Crystals that contain mercury: formation energy, density and mean nearest-neighbour distance

Here we have calculated the formation energy, density and mean nearest-neighbour distance for 8 crystals that contain mercury, using PBE as the method and VASP 6.6.1 as the program, and collected the results in a table. The mean atomic mass is listed only for comparison, since it can be found from the formula without any calculation.

| crystal | structure | formation energy (eV/atom) | density (g/cm³) | mean nearest-neighbour distance (Å) | mean atomic mass (u) |
|---|---|---|---|---|---|
| Hg2BiBr | P3m1 | −0.1108 | 8.247 | 2.9175 | 172.52 |
| Mg2CdHgTe4 | Cm | −0.5860 | 5.103 | 2.8299 | 109.00 |
| Mg2Zn2HgTe5 | R3m | −0.5477 | 5.135 | 2.7449 | 101.80 |
| Zn2Hg2Te3Se | Pmm2 | −0.3234 | 6.554 | 2.6629 | 124.21 |
| Cd3HgSe3S | Pm | −0.5102 | 5.754 | 2.6340 | 100.85 |
| Zn2NiHg | P4/mmm | −0.0285 | 10.209 | 2.6158 | 97.51 |
| Zn5HgTe4Se2 | P3m1 | −0.4454 | 5.772 | 2.6061 | 99.65 |
| BeCd2HgS4 | Pm | −0.5527 | 5.116 | 2.3444 | 70.33 |

Every crystal holds the same place in the ranking by density as in the ranking by formation energy. It can also help to split the table into groups. The 3 crystals that contain cadmium have a mean formation energy of −0.5496 eV/atom, while the rest have a mean of −0.2912 eV/atom. Reading down the column, we find that the formation energy is highest for Zn2NiHg, at −0.0285 eV/atom, and lowest for Mg2CdHgTe4, at −0.5860 eV/atom.